The 9 films with (110) faces in the table are listed with their mean nearest-neighbour distance and density of states near the Fermi level. These were obtained from calculations with PBE in the unnamed code.

| crystal | crystal structure | film | mean nearest-neighbour distance (Å) | DOS within 0.2 eV of the Fermi level (states/eV per atom) |
|---|---|---|---|---|
| LaC2(110) | – | 14 Å, La at the surface | 1.744 | 0.329 |
| Ni2Si(110) | antifluorite | 16.9 Å | 2.283 | 0.572 |
| SrEuO2(110) | P4/mmm | 10.3 Å | 2.466 | 0.622 |
| Mo(110) | bcc | 20.1 Å | 2.699 | 0.779 |
| TiCo2Hg(110) | Heusler | 8.6 Å | 2.444 | 0.983 |
| FeNi(110) | P4/mmm | 5.2 Å | 2.482 | 1.028 |
| LaMg(110) | CsCl type | 11.2 Å | 3.380 | 1.150 |
| CoAu(110) | P4/mmm | 9.8 Å | 2.632 | 1.353 |
| HfTi3(110) | P4/mmm | 6.4 Å | 2.811 | 2.160 |

In most cases, a crystal whose mean nearest-neighbour distance is larger also has a higher density of states near the Fermi level. An exception: Mo(110), with a larger mean nearest-neighbour distance than FeNi(110) (2.699 Å against 2.482 Å), has a density of states near the Fermi level of 0.779 states/eV per atom, which is lower than the 1.028 states/eV per atom of FeNi(110).